Calculated data: density of states near the Fermi level, maximum atomic spin moment and degree of spin polarisation near the Fermi level of 10 crystals that contain phosphorus. Method: PBE. Program: Quantum ESPRESSO 7.5. The calculations use structures relaxed beforehand with PBEsol.

| crystal | structure | DOS within 0.2 eV of the Fermi level (states/eV per atom) | max. spin moment of an atom (μB) | degree of spin polarisation (%) |
|---|---|---|---|---|
| NaMnP | P4/nmm | 0.52 | 1.4 | 34.2 |
| VPF | Cmmm | 0.55 | 1.6 | 61.6 |
| MnWAsP | P3m1 | 0.56 | 1.9 | 1.6 |
| Mn2PI | R-3m | 0.66 | 2.5 | 25.7 |
| VMnAsP | P3m1 | 0.69 | 1.8 | 4.8 |
| Mn2PCl | P3m1 | 0.72 | 3.4 | 61.2 |
| BaFe2BiP | I4mm | 0.79 | 0.4 | 35.5 |
| Mn3NiP | P4/mmm | 0.87 | 3.7 | 35.3 |
| Fe2PI | R-3m | 0.93 | 1.0 | 48.1 |
| CrP | P6_3/mmc | 0.99 | 1.4 | 30.6 |

Sorting by maximum atomic spin moment does not put the degree of spin polarisation near the Fermi level in any clear order. These calculations do not show whether all of these crystals can be made. Some exist only on paper.